Results for crystals that contain sulfur: Young's modulus and entropy at 298 K

Using UPET with PET-OMAD-S, I obtained the Young's modulus and entropy at 298 K of 15 crystals that contain sulfur, listed in the table below. The mean atomic mass follows from the formula alone and is not a result of the calculations.

| crystal | structure | mean atomic mass (u) | Young's modulus (GPa) | entropy at 298 K (J/(K·mol of atoms)) |
|---|---|---|---|---|
| CdPb3S4 | R-3m | 107.78 | 62 | 44 |
| Cd2SnS3 | P-3m1 | 73.28 | 76 | 40 |
| YTlS2 | R-3m | 89.35 | 70 | 40 |
| Zn2CdSe2S | I-4m2 | 72.20 | 64 | 36 |
| ZnHgS2 | P-4m2 | 82.52 | 63 | 36 |
| MgHgS2 | P-4m2 | 72.25 | 44 | 35 |
| Na2In2SeS3 | Cm | 56.35 | 69 | 35 |
| Ga2S3 | R-3c | 47.13 | 78 | 29 |
| Al2HgS4 | I-4 | 54.68 | 57 | 29 |
| Y3ScS4 | Pm-3m | 54.99 | 114 | 29 |
| HfS | WC type | 105.28 | 260 | 27 |
| KNbS2 | P6_3/mmc | 49.03 | 102 | 27 |
| TiSO | P2_13 | 31.98 | 148 | 20 |
| Be2SeS | P-4m2 | 32.26 | 139 | 19 |
| MgSO4 | Cmcm | 20.06 | 125 | 15 |

Of the crystals in the table, CdPb3S4 has the highest entropy at 298 K (44 J/(K·mol of atoms)) and MgSO4 the lowest (15 J/(K·mol of atoms)). Looking at the entropies at 298 K and mean atomic masses together, a higher entropy at 298 K is mostly accompanied by a higher mean atomic mass. The tendency does not hold for Zn2CdSe2S and HfS. The entropy at 298 K of Zn2CdSe2S is higher (36 J/(K·mol of atoms), against 27 J/(K·mol of atoms) for HfS). Its mean atomic mass is lower (72.20 u, against 105.28 u). Averaged over the 3 crystals that contain cadmium, the entropy at 298 K is 40 J/(K·mol of atoms). For the remaining crystals, the mean is 28 J/(K·mol of atoms).